**Calculated density and mean nearest-neighbour distance for crystals of space group R3m**

For 8 crystals of space group R3m, the density and mean nearest-neighbour distance were calculated at the PBE+D3(BJ) level in GPAW. The results are tabulated below. The mean atomic mass was not a result of the calculations. It followed from the chemical formula.

```
crystal    mean atomic mass (u)  density (g/cm³)  mean nearest-neighbour distance (Å)
GaInAs2                      84            5.388                                2.514
ZnSnSe2                      86            5.313                                2.561
CdSnTe2                     122            5.851                                2.830
GaSbTeSe2                    95            6.331                                2.758
AlAgPCl                      50            4.399                                2.535
HgCdSe2                     118            6.744                                2.654
AlInO3                       38            5.698                                1.948
ZnCdO2                       52            6.173                                2.029
```

The upper end of the mean nearest-neighbour distance range was 2.830 Å, for CdSnTe2. The lower end was 1.948 Å, for AlInO3. A larger mean nearest-neighbour distance mostly went together with a higher mean atomic mass. The trend did not hold for GaSbTeSe2 compared with HgCdSe2. Although GaSbTeSe2 had the larger mean nearest-neighbour distance (2.758 Å versus 2.654 Å), its mean atomic mass (95 u) was lower than that of HgCdSe2 (118 u).